This table covers 15 crystals with the Heusler structure. Its columns give the formation energies. The numbers come from PBEsol calculations run in VASP. The column with the mean atomic mass needs no calculation. You can get it from the formula alone.

| crystal | mean atomic mass (u) | formation energy (eV/atom) |
|---|---|---|
| Ca2AuBi | 121.5 | -0.8335 |
| YAu2Sn | 150.4 | -0.7277 |
| Sc2NiPd | 63.8 | -0.6753 |
| NbAlRu2 | 80.5 | -0.6392 |
| VAlFe2 | 47.4 | -0.4791 |
| NbAlOs2 | 125.1 | -0.4537 |
| BeAlCo2 | 38.5 | -0.4375 |
| Li2CdSn | 61.2 | -0.3482 |
| Li2CdPb | 83.4 | -0.2914 |
| MgSc2Al | 35.3 | -0.2900 |
| Li2CdGe | 49.7 | -0.2734 |
| ScZn2Ru | 69.2 | -0.2254 |
| MnCo2Sn | 72.9 | -0.1256 |
| MnW2Si | 112.7 | 0.0515 |
| NbAgRu2 | 100.7 | 0.1998 |

We looked for a connection between the formation energy and the mean atomic mass. In this table, none is clearly visible. The formation energy is highest for NbAgRu2. Its value is 0.1998 eV/atom. The formation energy is lowest for Ca2AuBi. Its value is -0.8335 eV/atom.